Calculated values of the ionisation energy, minimum direct gap and mean nearest-neighbour distance are reported here for 6 films that contain magnesium. All calculations used AM05 as implemented in SIESTA.

```
crystal          crystal structure    film  ionisation energy (eV)  minimum direct gap (eV)  mean nearest-neighbour distance (Å)
MgF2(110)                   rutile   9.8 Å                     8.4                      5.7                               1.9775
MgZnSe2(11-20)                P3m1   4.1 Å                     6.3                      3.2                               2.4499
MgS(001)                 rock salt  15.5 Å                     5.3                      3.0                               2.5704
MgCd2HgSe4(010)                 Cm  10.7 Å                     5.8                      1.4                               2.6093
SrMgTeSe(11-20)                R3m   6.5 Å                     4.0                      2.1                               2.7582
MgTe(10-10)              NiAs type  14.7 Å                     5.6                      1.5                               2.9434
```

The largest minimum direct gap in the table belongs to MgF2(110) (5.7 eV). The smallest belongs to MgCd2HgSe4(010) (1.4 eV). Mean nearest-neighbour distance and minimum direct gap broadly run against each other in this set, with a larger mean nearest-neighbour distance usually matched by a smaller minimum direct gap. The tendency does not hold for SrMgTeSe(11-20) compared with MgCd2HgSe4(010). Although the mean nearest-neighbour distance of SrMgTeSe(11-20) is larger, 2.7582 Å as opposed to 2.6093 Å, its minimum direct gap of 2.1 eV is larger than the 1.4 eV of MgCd2HgSe4(010).